The table lists the ionisation energy and electron affinity of 14 films that contain oxygen, as calculated with PBEsol+D3(BJ) in GPAW 26.7.0. The structures entering these calculations were taken from an earlier relaxation with PBE.

<table>
<tr><th>crystal</th><th>crystal structure</th><th>film</th><th>ionisation energy (eV)</th><th>electron affinity (eV)</th></tr>
<tr><td>SnSiO4(010)</td><td>Cmmm</td><td>13.0 Å</td><td>7.33</td><td>5.98</td></tr>
<tr><td>SiGeO4(100)</td><td>Cmmm</td><td>12.3 Å</td><td>7.99</td><td>5.64</td></tr>
<tr><td>MgZn3O4(010)</td><td>Amm2</td><td>11.9 Å</td><td>5.95</td><td>5.86</td></tr>
<tr><td>SnO2(100)</td><td>Pbcn</td><td>9.6 Å</td><td>7.96</td><td>6.93</td></tr>
<tr><td>Al2CO(100)</td><td>Ima2</td><td>7.9 Å</td><td>4.85</td><td>4.62</td></tr>
<tr><td>Rb2SnO2(100)</td><td>P2_12_12_1</td><td>11.8 Å</td><td>2.82</td><td>0.90</td></tr>
<tr><td>CaO(001)</td><td>rock salt</td><td>19.4 Å</td><td>4.14</td><td>1.08</td></tr>
<tr><td>Ga2O3(0001)</td><td>R-3c</td><td>9.1 Å</td><td>7.02</td><td>4.49</td></tr>
<tr><td>ZnO(10-10)</td><td>wurtzite</td><td>11.4 Å</td><td>5.90</td><td>5.05</td></tr>
<tr><td>SiO2(0001)</td><td>P3_221</td><td>9.2 Å</td><td>8.39</td><td>4.78</td></tr>
<tr><td>MgO(110)</td><td>rock salt</td><td>9.0 Å</td><td>4.73</td><td>2.68</td></tr>
<tr><td>GeO2(100)</td><td>rutile</td><td>4.5 Å</td><td>8.61</td><td>6.12</td></tr>
<tr><td>In2O3(0001)</td><td>R-3c</td><td>9.8 Å</td><td>6.63</td><td>5.34</td></tr>
<tr><td>MgSiO3(001)</td><td>C2/c</td><td>5.0 Å</td><td>5.76</td><td>2.62</td></tr>
</table>

The highest ionisation energy in the table belongs to GeO2(100), at 8.61 eV, and the lowest to Rb2SnO2(100), at 2.82 eV. On the whole, a larger electron affinity goes together with a higher ionisation energy in this table.

The tendency does not hold for every pair. For MgZn3O4(010), the electron affinity is larger than for SiO2(0001) (5.86 eV and 4.78 eV), but the ionisation energy is lower (5.95 eV and 8.39 eV). For the 4 crystals that contain silicon, the ionisation energy averages 7.37 eV. The other crystals average 5.86 eV.